Crystals that contain vanadium: density and mean nearest-neighbour distance

Here we turn to 14 crystals that contain vanadium. Their density and mean nearest-neighbour distance, as calculated with MACE-MPA-0 in MACE, are listed in the table that follows. The column for the mean atomic mass requires no calculation, as it is given by the formula of each crystal.

| crystal | structure | density (g/cm³) | mean atomic mass (u) | mean nearest-neighbour distance (Å) |
|---|---|---|---|---|
| VSb2 | I4/mcm | 8.0 | 98.2 | 2.833 |
| VZn3 | Cu3Au type | 7.3 | 61.8 | 2.708 |
| VSiGe | Fdd2 | 6.2 | 50.6 | 2.523 |
| V6OsGe | Pm-3 | 8.8 | 71.1 | 2.426 |
| VNiAs2 | Pmn2_1 | 7.2 | 64.9 | 2.414 |
| Nb3V3S8 | Pm | 4.5 | 49.1 | 2.403 |
| V6FeGe | Pm-3 | 7.1 | 54.3 | 2.319 |
| Ba2VSbO6 | P4/mmm | 6.4 | 54.3 | 2.187 |
| TaVN2 | P4/mmm | 11.0 | 65.0 | 2.130 |
| VB | Cmcm | 5.6 | 30.9 | 2.015 |
| HfTiV2O8 | Pmmm | 5.7 | 38.0 | 1.971 |
| VGaO4 | Cmmm | 5.0 | 30.8 | 1.910 |
| V2AsPO8 | I-4 | 2.5 | 28.0 | 1.678 |
| LiVP3HO10 | C2 | 2.1 | 19.5 | 1.534 |

On the whole, crystals with a higher mean atomic mass also tend to have a higher density, although the trend is not without exceptions. Looking closely, VSb2 and TaVN2 do not fit the pattern. The mean atomic mass is 98.2 u for VSb2 and 65.0 u for TaVN2, while the density is 8.0 g/cm³ for VSb2 and 11.0 g/cm³ for TaVN2, so the density of VSb2 is lower.

Density is the mean atomic mass over the volume per atom, so the heavier atoms of VSb2 are outweighed by the space they fill. Each takes up 20.29 Å³, against 9.78 Å³ in TaVN2, and this is why VSb2 is the less dense crystal. In the table, TaVN2 has the highest density and LiVP3HO10 the lowest, with values of 11.0 g/cm³ and 2.1 g/cm³ respectively.